## Crystals of two elements: formation energy and density of states near the Fermi level

I calculated the formation energy and density of states near the Fermi level of 12 crystals of two elements with PBE+D3, using CP2K, and put the results in the table below.

```
crystal     structure  formation energy (eV/atom)  DOS within 0.2 eV of the Fermi level (states/eV per atom)
Zn2Al3           Immm                        0.02                                                       0.36
Zn2Au    antifluorite                       -0.15                                                       0.36
Ga2Au    antifluorite                       -0.25                                                       0.31
BaTl2          P6/mmm                       -0.39                                                       0.81
SrIn3        P6_3/mmc                       -0.38                                                       0.61
BaLi2          P6/mmm                        0.02                                                       0.70
Bi3Se4           R-3m                       -0.33                                                       0.40
LuSe        rock salt                       -1.61                                                       0.47
GaN           WC type                        0.36                                                       0.28
InAg        CsCl type                        0.02                                                       0.39
InAs           P4/mmm                        0.10                                                       0.52
NaSb      zinc blende                        0.64                                                       1.82
```

The density of states near the Fermi level tells you little about the formation energy in this table. I don't see a consistent pattern. I get the highest formation energy for NaSb, 0.64 eV/atom, and the lowest formation energy for LuSe, -1.61 eV/atom.